# Calculated values for crystals of space group P6_3mc that contain copper: net spin moment per atom and lattice parameter c

For 9 crystals of space group P6_3mc that contain copper, the net spin moment per atom and lattice parameter c were computed with VASP using PBE+U. The values are collected in the table below. Strictly speaking, the mean atomic mass is not an outcome of the calculations but a consequence of the composition given by the formula.

\begin{tabular}{lrrr}
\hline
crystal & net moment per atom (μB) & c (Å) & mean atomic mass (u) \\
\hline
Ni3Cu2SnO8 & 0.1 & 9.957 & 39.28 \\
ScMn3CuO8 & 0.7 & 9.518 & 30.87 \\
Ni3Cu2SbO8 & 0.2 & 9.902 & 39.49 \\
Sr4Gd3Cu3 & 2.4 & 6.825 & 101.29 \\
NbCr3Cu2O8 & 0.6 & 9.813 & 36.00 \\
Gd3Cu8Pb4 & 1.5 & 7.801 & 120.59 \\
Gd3Ga4Cu8 & 1.5 & 7.391 & 83.93 \\
NbMn3Cu2O8 & 0.9 & 10.013 & 36.63 \\
ScCr3CuO8 & 0.5 & 9.546 & 30.19 \\
\hline
\end{tabular}

- A larger net spin moment per atom generally goes along with a smaller lattice parameter c in this table.
- A comparison of NbMn3Cu2O8 with ScCr3CuO8 runs the other way. With 0.9 μB against 0.5 μB, the net spin moment per atom of NbMn3Cu2O8 is larger, while its lattice parameter c, 10.013 Å against 9.546 Å, is larger.
- The largest lattice parameter c in the table, 10.013 Å, belongs to NbMn3Cu2O8, whereas Sr4Gd3Cu3 has the smallest, 6.825 Å.